**Point defects in crystals that contain gold: maximum shift of a host atom and outward shift of the neighbours**

The table below lists the maximum shift of a host atom and outward shift of the neighbours of 15 point defects in crystals that contain gold, all calculated with PBEsol in VASP.

| crystal | crystal structure | defect | max. shift of a host atom (Å) | mean outward shift of neighbours (Å) |
|---|---|---|---|---|
| Rb2KAu3Sb2 | R-3m | Au vacancy, cell of 31 atoms | 0.51 | 0.33 |
| InNi2AuBi | P3m1 | Bi-on-Ni antisite (next to 3 Au, 3 Bi, 2 In and 3 Ni), cell of 30 atoms | 0.42 | 0.17 |
| ScAuSn | half-Heusler | Sn-on-Au antisite, cell of 24 atoms | 0.13 | 0.13 |
| AuSn | NiAs type | Sn-on-Au antisite, cell of 32 atoms | 0.13 | 0.10 |
| AuPt | R-3m | Au-on-Pt antisite, cell of 32 atoms | 0.03 | 0.02 |
| Zr3Au | Pm-3n | Au-on-Zr antisite, cell of 32 atoms | 0.05 | -0.01 |
| AuPt3 | C2/c | Pt-on-Au antisite, cell of 32 atoms | 0.03 | -0.01 |
| YAgAu4 | F-43m | Ag-on-Y antisite, cell of 24 atoms | 0.35 | -0.03 |
| YAuSn | P6_3mc | Y-on-Au antisite, cell of 36 atoms | 0.19 | -0.04 |
| In7Au4Sb | Amm2 | Au-on-In antisite (site 3 of 5), cell of 24 atoms | 0.11 | -0.04 |
| K3Au3Sb2 | R-3m | K vacancy (14-fold site), cell of 31 atoms | 0.51 | -0.06 |
| LiInCuAu | F-43m | Au-on-In antisite, cell of 32 atoms | 0.13 | -0.08 |
| Zr2AuIrSn2 | R3m | Au vacancy, cell of 23 atoms | 0.20 | -0.13 |
| InAgAu3 | P3m1 | Au vacancy (next to 3 Ag, 6 Au and 2 In), cell of 29 atoms | 0.51 | -0.14 |
| CsAuSe | Cmcm | Se vacancy, cell of 23 atoms | 0.45 | -0.28 |

At the top end of the outward shift of the neighbours range sits the Au vacancy in Rb2KAu3Sb2 with 0.33 Å, and at the bottom end sits the Se vacancy in CsAuSe with -0.28 Å. There is no obvious link between maximum shift of a host atom and outward shift of the neighbours among these crystals.